# Maximum atomic spin moment and maximum gap near the Fermi level of nitrogen-doped crystals

We start from a table of 7 nitrogen-doped crystals. The columns give the maximum atomic spin moment and maximum gap near the Fermi level, which were obtained from HSEsol calculations run in VASP 6.6.1. Keep in mind that the geometries come from an earlier relaxation with PBEsol.

```
crystal,crystal structure,defect,max. spin moment of an atom (μB),max. gap near the Fermi level (eV)
MgO,rock salt,"N-doped, cell of 32 atoms",0.51,5.02
Mg3ZnO4,R-3m,"N-doped, cell of 32 atoms",0.47,3.38
SiSn3O8,Cmmm,"N-doped, cell of 24 atoms",0.63,3.04
Y3ScO6,P3m1,"N-doped, cell of 30 atoms",0.52,2.74
MgZnO2,R-3m,"N-doped, +2.4% biaxial strain in the (0001) plane, cell of 28 atoms",0.49,2.01
Pt3Se5S,–,"N-doped, sheet, cell of 36 atoms",0.60,1.93
CsY2AsC,P4mm,"N-doped, cell of 30 atoms",0.07,0.74
```

The maximum atomic spin moment ranges from 0.07 μB for N-doped CsY2AsC up to 0.63 μB for N-doped SiSn3O8. The maximum atomic spin moment and the maximum gap near the Fermi level do not seem to follow each other here in any clear way.